### Calculated densities of states near the Fermi level of crystals that contain sulfur

For 13 crystals that contain sulfur, the table gives densities of states near the Fermi level as calculated with PBE in GPAW 26.7.0. The structures were relaxed beforehand with PBE+D3(BJ). The mean atomic mass needs no calculation beyond the formula.

| crystal | DOS within 0.2 eV of the Fermi level (states/eV per atom) | mean atomic mass (u) |
|---|---|---|
| ReMoS4 (P-6m2) | 0.562 | 68 |
| TaWSe2S2 (P-6m2) | 0.437 | 98 |
| In4Te3S3 (C2/m) | 0.171 | 94 |
| NbGaSe2S2 (P3m1) | 0.787 | 64 |
| NbMoS4 (Cm) | 0.491 | 53 |
| NbSnSe2S2 (P2/m) | 0.460 | 72 |
| NbMoS4 (P2/m) | 0.513 | 53 |
| TaNbS4 (Cm) | 0.745 | 67 |
| Re2TeSeS2 (P3m1) | 0.837 | 107 |
| TiSnS4 (P2/m) | 0.167 | 49 |
| ScNbSe2S2 (P3m1) | 0.929 | 60 |
| TaS2 (P6_3/mmc) | 0.751 | 82 |
| TaPtS4 (P2/m) | 0.557 | 84 |

At 0.929 states/eV per atom, the density of states near the Fermi level of ScNbSe2S2 is the highest in the table. At 0.167 states/eV per atom, that of TiSnS4 is the lowest. The mean atomic mass does not follow the density of states near the Fermi level in any clear way here.